Below are the ionisation energy and band gap of 15 films with (11-20) faces, all calculated with PBEsol using VASP.

| crystal | crystal structure | film | ionisation energy (eV) | band gap (eV) |
|---|---|---|---|---|
| HfSiC2(11-20) | – | 10 Å, Hf at the surface | 3.77 | 0.783 |
| AlGa3Sb4(11-20) | P3m1 | 10.8 Å | 4.78 | 0.845 |
| RbAsF6(11-20) | R-3 | 3.8 Å | 9.20 | 5.576 |
| Ge4SnTe4Se(11-20) | R3m | 6.3 Å | 4.73 | 0.400 |
| ScGaN2(11-20) | R-3m | 9.3 Å | 4.06 | 1.160 |
| Al2Ga3Sb2As3(11-20) | R3m | 4.1 Å | 5.22 | 1.471 |
| Hg5Te3Se2(11-20) | R3m | 4.5 Å | 5.14 | 1.214 |
| Si3Sn(11-20) | R3m | 6.0 Å, H-capped | 4.79 | 1.368 |
| SrCa4S5(11-20) | R-3m | 8.1 Å | 4.45 | 2.223 |
| Ca2Y2As2C(11-20) | P-6m2 | 4.2 Å | 2.98 | 0.158 |
| Al4GaSb5(11-20) | R3m | 4.4 Å | 5.09 | 1.289 |
| AlInTeC(11-20) | R3m | 7.2 Å | 4.64 | 0.420 |
| ScAgS2(11-20) | R3m | 5.5 Å | 5.59 | 1.501 |
| MgBeO2(11-20) | P3m1 | 13.5 Å | 5.20 | 3.476 |
| CsBiBrF5(11-20) | – | 8 Å, Br at the surface | 7.69 | 1.890 |

Crystals with a higher ionisation energy mostly have a larger band gap as well. Against this trend, Hg5Te3Se2(11-20) has a band gap of 1.214 eV, which is smaller than the 2.223 eV of SrCa4S5(11-20), although its ionisation energy of 5.14 eV is higher than the 4.45 eV of SrCa4S5(11-20). Of the crystals in the table, RbAsF6(11-20) has the highest ionisation energy, at 9.20 eV, and Ca2Y2As2C(11-20) has the lowest ionisation energy, at 2.98 eV.